For 9 crystals of space group P-4m2 that contain nitrogen, we calculated the minimum direct gaps with r2SCAN as implemented in VASP. The crystal structures had been relaxed beforehand with a different method, PBE. The column for mean atomic mass is derived from the formula, not from the calculations.

```json
[
  {"crystal": "AlBN2", "mean atomic mass (u)": 16.45, "minimum direct gap (eV)": 3.61},
  {"crystal": "ScAlN2", "mean atomic mass (u)": 24.99, "minimum direct gap (eV)": 3.37},
  {"crystal": "GaAlN2", "mean atomic mass (u)": 31.18, "minimum direct gap (eV)": 3.15},
  {"crystal": "KLiZrN2", "mean atomic mass (u)": 33.06, "minimum direct gap (eV)": 2.82},
  {"crystal": "KLiSnN2", "mean atomic mass (u)": 38.55, "minimum direct gap (eV)": 0.92},
  {"crystal": "InAlN2", "mean atomic mass (u)": 42.45, "minimum direct gap (eV)": 1.43},
  {"crystal": "YGaN2", "mean atomic mass (u)": 46.66, "minimum direct gap (eV)": 2.06},
  {"crystal": "KLiHfN2", "mean atomic mass (u)": 50.51, "minimum direct gap (eV)": 2.91},
  {"crystal": "Cu3Ag3N2", "mean atomic mass (u)": 67.78, "minimum direct gap (eV)": 0.73}
]
```

AlBN2 shows the largest minimum direct gap, 3.61 eV. At the other end, Cu3Ag3N2 has the smallest minimum direct gap, 0.73 eV. In most cases, the crystals with the larger minimum direct gap have the lower mean atomic mass. A departure from this pattern appears for KLiHfN2 and KLiSnN2. The minimum direct gap is larger for KLiHfN2 (2.91 eV) than for KLiSnN2 (0.92 eV), yet the mean atomic mass is higher for KLiHfN2 (50.51 u) than for KLiSnN2 (38.55 u). Averaged over the 4 crystals that contain aluminium, the minimum direct gap is 2.89 eV, against 1.89 eV for the rest.